This table gives calculated values, not measured ones: the mean nearest-neighbour distance and effective electron mass of 10 crystals of three elements, obtained with PBE in VASP 6.6.1.

```
crystal            mean nearest-neighbour distance (Å)  electron mass (mₑ)
Cd4TeS3 (P-43m)                                   2.62               0.086
MgSnP2 (I-42d)                                    2.55               0.128
Ca4ZnO5 (I4/m)                                    2.31               0.403
Na5LiF6 (C2/m)                                    2.26               0.597
Na3BiO4 (P2/c)                                    2.22               0.363
ZnSnO3 (Pnma)                                     2.04               0.153
LuAlO3 (P6_3/mmc)                                 1.94               0.361
TaCuO3 (Cmcm)                                     1.91               1.150
Ag2Si2O5 (P2)                                     1.79               0.563
B2SbN3 (Cm)                                       1.56               0.645
```

In general, the mean nearest-neighbour distance falls as the effective electron mass rises, although not in every case. Counter to this tendency, the mean nearest-neighbour distance of Ca4ZnO5 (2.31 Å) is larger than that of ZnSnO3 (2.04 Å), even though the effective electron mass of Ca4ZnO5 is larger (0.403 mₑ vs 0.153 mₑ). The largest effective electron mass belongs to TaCuO3 (1.150 mₑ), the smallest to Cd4TeS3 (0.086 mₑ).